## Table of mean nearest-neighbour distance and lattice parameter c for crystals of space group R3

This table gives calculated mean nearest-neighbour distance and lattice parameter c for 11 crystals of space group R3. The method is rVV10, and the calculations were done in VASP. Unlike the other columns, the mean atomic mass needs no calculation. The formula fixes it.

| crystal | mean nearest-neighbour distance (Å) | mean atomic mass (u) | c (Å) |
|---|---|---|---|
| TiAlI6 | 2.813 | 105 | 19.94 |
| Zr3Se5S | 2.664 | 78 | 18.45 |
| Zr3SeS5 | 2.603 | 57 | 17.73 |
| Cr2SiGeTe6 | 2.602 | 97 | 20.69 |
| Zn2SiGeSe6 | 2.458 | 71 | 18.93 |
| Mg2AsPSe6 | 2.401 | 63 | 20.29 |
| TiCoCl6 | 2.379 | 40 | 17.03 |
| Sc2GaInO6 | 2.047 | 37 | 14.37 |
| ScAlGaInO6 | 1.976 | 35 | 14.13 |
| AlGa2N3 | 1.937 | 35 | 15.63 |
| Al2GaInO6 | 1.928 | 33 | 13.50 |

There is a broad trend in the table. A larger lattice parameter c tends to go with a higher mean atomic mass, though not in every case. Mg2AsPSe6 and Zr3Se5S go against this. Although Mg2AsPSe6 has the larger lattice parameter c of the two (20.29 Å and 18.45 Å), its mean atomic mass of 63 u is lower than the 78 u of Zr3Se5S. Cr2SiGeTe6 has the largest lattice parameter c in the table, 20.69 Å. The smallest lattice parameter c belongs to Al2GaInO6, at 13.50 Å.